## Calculated bulk modulus, density and shear modulus of crystals of 5 elements

We look at 16 crystals of 5 elements. The table gives their bulk modulus, density and shear modulus. The values were calculated in UPET with PET-MAD-S 1.6.

| crystal | structure | bulk modulus (GPa) | density (g/cm³) | shear modulus (GPa) |
|---|---|---|---|---|
| Li2CuTeS3I | Cm | 29.4 | 3.7 | 9.6 |
| CsRbCaZnBr6 | F-43m | 26.2 | 4.1 | 12.8 |
| Mg4SiGe2SnN8 | P1 | 152.3 | 4.3 | 88.1 |
| Al3In3Sb2AsP3 | Aem2 | 59.2 | 4.5 | 31.7 |
| Al2In6SbAsP6 | Cm | 63.3 | 4.6 | 31.4 |
| Na2HgSiTeSe3 | Cm | 25.6 | 4.7 | 10.7 |
| Al5GaIn2As5N3 | Pm | 89.6 | 4.8 | 47.8 |
| GaIn2B3P3N3 | P31m | 144.9 | 4.9 | 74.4 |
| Al3GaIn4Sb4As4 | R3m | 52.0 | 5.0 | 25.8 |
| AlGa2InSbAs3 | Pm | 59.1 | 5.1 | 33.0 |
| Zn4Cd8Te4SeS7 | P1 | 52.9 | 5.1 | 17.1 |
| Hf2Sn2TeSe2S5 | P1 | 40.5 | 5.7 | 23.5 |
| Li2TaNbN2Cl2 | P3m1 | 68.9 | 6.1 | 34.0 |
| Sr2Pb2Bi2AsCl3 | Cm | 29.5 | 6.2 | 10.3 |
| Au4Pb2SbAsP2 | Cm | 61.2 | 9.9 | 17.5 |
| AlAuPt10AsP | Pmm2 | 194.7 | 17.3 | 60.6 |

The shear modulus ranges from 9.6 GPa for Li2CuTeS3I to 88.1 GPa for Mg4SiGe2SnN8. Sort the crystals by bulk modulus. The shear modulus then mostly grows as well. So a higher bulk modulus tends to mean a higher shear modulus. Li2CuTeS3I has a higher bulk modulus than Na2HgSiTeSe3 (29.4 GPa against 25.6 GPa). Yet its shear modulus is lower: 9.6 GPa against 10.7 GPa. The mean shear modulus is 61.1 GPa for the 4 crystals that contain nitrogen. For the others it is 23.7 GPa.